### Calculated minimum direct gaps of crystals that contain indium

The table below lists the minimum direct gaps of 17 crystals that contain indium, calculated with r2SCAN+rVV10 in VASP. These values refer to structures relaxed beforehand with PBE. The mean atomic mass requires no calculation beyond the formula itself.

```
crystal	structure	mean atomic mass (u)	minimum direct gap (eV)
AlInO3	Cc	38.0	2.739
ScAl2InN4	Pm	33.7	2.648
AlInO3	Cm	38.0	2.532
Mg2VInO6	Cc	31.0	2.421
Mg2InTlH6	P4/mmm	37.4	2.252
GaInO3	P6_3/mmc	46.5	2.054
ScInN2	R-3m	46.9	1.823
Sc4InN5	R-3m	36.5	1.811
InAlN2	I-42d	42.5	1.693
Y6ScInN8	R-3m	50.3	1.274
Y6ScInN8	C2/m	50.3	1.111
Ga2InN3	Cm	49.4	0.909
In5AsP4	I-4	77.3	0.681
YSc3In3N7	I4mm	47.6	0.619
GaInN2	P-4m2	53.1	0.481
YIn4N5	Immm	61.8	0.377
GaIn2AsP2	Cm	72.7	0.345
```

Of the crystals listed, AlInO3 (Cc) has the largest minimum direct gap, at 2.739 eV, while GaIn2AsP2 has the smallest, at 0.345 eV. Crystals with a higher mean atomic mass tend to have a smaller minimum direct gap, although the trend is not strict. One departure from the trend: AlInO3 (Cc) has a higher mean atomic mass than Mg2VInO6 (38.0 u versus 31.0 u), while its minimum direct gap is larger (2.739 eV versus 2.421 eV). Averaged over the 4 crystals that contain oxygen, the minimum direct gap is 2.436 eV. For the rest of the table the mean is 1.233 eV.